For 16 crystals of space group R-3m that contain oxygen, I ran PBE calculations in Quantum ESPRESSO and collected the formation energy, band gap and mean nearest-neighbour distance in the table below.

<table>
<tr><th>crystal</th><th>formation energy (eV/atom)</th><th>band gap (eV)</th><th>mean nearest-neighbour distance (Å)</th></tr>
<tr><td>CoPdO2</td><td>−0.839</td><td>0.0</td><td>1.940</td></tr>
<tr><td>Li3Ni3RuO8</td><td>−1.162</td><td>0.0</td><td>1.987</td></tr>
<tr><td>Na7AgO4</td><td>−0.899</td><td>0.9</td><td>2.150</td></tr>
<tr><td>NaYO2</td><td>−2.782</td><td>4.3</td><td>2.360</td></tr>
<tr><td>In2TeO</td><td>−0.398</td><td>0.0</td><td>2.704</td></tr>
<tr><td>Zr4HfO10</td><td>−3.380</td><td>3.4</td><td>2.209</td></tr>
<tr><td>Cu7AgO4</td><td>−0.349</td><td>0.4</td><td>1.880</td></tr>
<tr><td>Sr2HgB2O6</td><td>−2.252</td><td>1.2</td><td>1.722</td></tr>
<tr><td>Mn3Fe2O5</td><td>−1.083</td><td>0.0</td><td>2.181</td></tr>
<tr><td>Li2NbCo3O8</td><td>−1.689</td><td>0.9</td><td>1.929</td></tr>
<tr><td>K2ZrAl2O6</td><td>−2.552</td><td>2.8</td><td>1.952</td></tr>
<tr><td>Mg4MnO5</td><td>−2.397</td><td>1.0</td><td>2.141</td></tr>
<tr><td>MgO2</td><td>−1.612</td><td>2.3</td><td>1.699</td></tr>
<tr><td>LiCoO2</td><td>−1.499</td><td>1.1</td><td>1.977</td></tr>
<tr><td>BeCu4O6</td><td>−0.777</td><td>0.0</td><td>1.889</td></tr>
<tr><td>Cs2Sc2SO3</td><td>−2.442</td><td>3.0</td><td>2.461</td></tr>
</table>

The band gap and the formation energy tend to move in opposite directions in this table. Compare Cu7AgO4 with CoPdO2: at 0.4 eV against 0.0 eV, the band gap of Cu7AgO4 is larger, while its formation energy of −0.349 eV/atom is higher than the −0.839 eV/atom of CoPdO2. The comparison of MgO2 with Mg4MnO5 likewise goes against the trend. The band gap of MgO2 is larger (2.3 eV vs. 1.0 eV), yet the formation energy of MgO2 is higher (−1.612 eV/atom vs. −2.397 eV/atom).

Keep in mind that these calculations say nothing about whether each crystal can be made. Some of them exist only on paper.